Volume per atom, density, minimum direct gap and formation energy for crystals that contain sulfur

This table holds 12 crystals that contain sulfur. Its columns give the volume per atom, density, minimum direct gap and formation energy. All values came from r2SCAN+D3(BJ) calculations in GPAW.

| crystal | volume per atom (Å³) | density (g/cm³) | minimum direct gap (eV) | formation energy (eV/atom) |
|---|---|---|---|---|
| LiAlS2 (P3m1) | 19.43 | 2.09 | 2.16 | -1.38 |
| LiBiSCl2 (Cmcm) | 21.67 | 4.89 | 2.81 | -1.33 |
| HfSnS4 (P3m1) | 22.76 | 5.17 | 2.13 | -1.25 |
| HfPtS4 (P3m1) | 20.90 | 6.65 | 1.72 | -1.20 |
| ZnGa2S4 (I-4) | 20.59 | 3.84 | 2.97 | -0.96 |
| GaS (R3m) | 21.63 | 3.91 | 2.21 | -0.84 |
| WSeS (R3m) | 19.18 | 8.51 | 1.84 | -0.81 |
| ZnCd3Se2S2 (Cmm2) | 24.98 | 5.19 | 1.39 | -0.81 |
| W4TeSe4S3 (P3m1) | 20.01 | 8.82 | 0.79 | -0.67 |
| Ga4TeSe2S (P3m1) | 25.17 | 4.92 | 0.88 | -0.62 |
| In4TeSe2S (P3m1) | 29.94 | 5.39 | 0.65 | -0.61 |
| Sn2Se3S (P2/m) | 25.36 | 5.53 | 1.20 | -0.48 |

Formation energy and minimum direct gap tended to move in opposite directions. A higher formation energy usually came with a smaller minimum direct gap. Compare ZnGa2S4 with LiAlS2. The formation energy of ZnGa2S4 was -0.96 eV/atom, that of LiAlS2 was -1.38 eV/atom. The minimum direct gap came to 2.97 eV and 2.16 eV. So the minimum direct gap of ZnGa2S4 was larger, against the tendency. Likewise, GaS did not follow the pattern when set against HfSnS4. Its formation energy was higher: -0.84 eV/atom compared with -1.25 eV/atom. Its minimum direct gap was nevertheless larger: 2.21 eV compared with 2.13 eV. The highest formation energy belonged to Sn2Se3S. It came to -0.48 eV/atom. The lowest belonged to LiAlS2, at -1.38 eV/atom. Among the crystals that contain selenium, 6 in all, the formation energy averaged -0.67 eV/atom. The remaining crystals averaged -1.16 eV/atom.